Formation energy and density of states near the Fermi level of crystals that contain arsenic from calculation

Here I collect 10 crystals that contain arsenic and give their formation energy and density of states near the Fermi level, each calculated with PBEsol using VASP.

```json
[
  {"crystal": "Nb4As3C (Pmmm)", "formation energy (eV/atom)": -0.28, "DOS within 0.2 eV of the Fermi level (states/eV per atom)": 0.762},
  {"crystal": "KLaAs (Imm2)", "formation energy (eV/atom)": -0.54, "DOS within 0.2 eV of the Fermi level (states/eV per atom)": 0.641},
  {"crystal": "Mg4As2S (P4/mmm)", "formation energy (eV/atom)": -0.56, "DOS within 0.2 eV of the Fermi level (states/eV per atom)": 0.406},
  {"crystal": "Ag3As (Pmm2)", "formation energy (eV/atom)": 0.09, "DOS within 0.2 eV of the Fermi level (states/eV per atom)": 0.290},
  {"crystal": "Sc2InAs2P (P-6m2)", "formation energy (eV/atom)": -0.51, "DOS within 0.2 eV of the Fermi level (states/eV per atom)": 0.262},
  {"crystal": "Cd3AsP (Cmme)", "formation energy (eV/atom)": 0.14, "DOS within 0.2 eV of the Fermi level (states/eV per atom)": 0.177},
  {"crystal": "Al2InAsN2 (I-4m2)", "formation energy (eV/atom)": -0.42, "DOS within 0.2 eV of the Fermi level (states/eV per atom)": 0.176},
  {"crystal": "Ga3InAs2N2 (Pm)", "formation energy (eV/atom)": -0.14, "DOS within 0.2 eV of the Fermi level (states/eV per atom)": 0.115},
  {"crystal": "Ga2AsN (Pmn2_1)", "formation energy (eV/atom)": -0.25, "DOS within 0.2 eV of the Fermi level (states/eV per atom)": 0.049},
  {"crystal": "Zn2AsF (R3m)", "formation energy (eV/atom)": -0.66, "DOS within 0.2 eV of the Fermi level (states/eV per atom)": 0.044}
]
```

Knowing the formation energy of a crystal in this table tells me little about its density of states near the Fermi level.